The elastic constant C44 and shear modulus of 14 crystals that contain antimony were calculated with MACE-MPA-0+D3(BJ) by means of MACE. The values are reported in the table below.

```
crystal,structure,C44 (GPa),shear modulus (GPa)
BiSbI3Cl3,P3,2.72,3.9
Na3SbS4,I-43m,5.88,8.9
In5SbAs4,R3m,15.65,18.2
InSbTe2Se,R3m,16.14,13.9
Bi4Sb2Se3,P-3m1,23.66,15.9
Al7Sb3As4,R3m,25.84,28.8
BiSbTe2,P3m1,26.37,17.4
Al5SbAs4,R3m,28.81,32.5
Al6SbAs5,P3m1,29.15,33.0
Al4SbAs2P,P3m1,30.12,33.3
CaMg2Sb2,P-3m1,30.60,27.1
In5SbAs2P2,I-4m2,30.81,21.4
Ga4SbAsP2,P-42m,50.90,38.4
Si4BiSb3O14,R-3m,82.41,84.5
```

Of all entries, the elastic constant C44 of Si4BiSb3O14 is the highest, with 82.41 GPa. The elastic constant C44 of BiSbI3Cl3 is the lowest, with 2.72 GPa. The elastic constant C44 and the shear modulus are broadly related in the same sense, a higher elastic constant C44 usually going with a higher shear modulus.

Comparison of In5SbAs2P2 with Al5SbAs4 shows a departure from this pattern. The elastic constant C44 of In5SbAs2P2 is higher (30.81 GPa compared with 28.81 GPa), whereas its shear modulus is lower (21.4 GPa compared with 32.5 GPa). Another deviation is observed for Bi4Sb2Se3 and In5SbAs4. Of the two, the higher elastic constant C44 belongs to Bi4Sb2Se3, at 23.66 GPa against 15.65 GPa, whereas the shear modulus of Bi4Sb2Se3 is lower, at 15.9 GPa against 18.2 GPa.

Calculations of this kind do not show whether all of these crystals can be made, and some of them exist only on paper.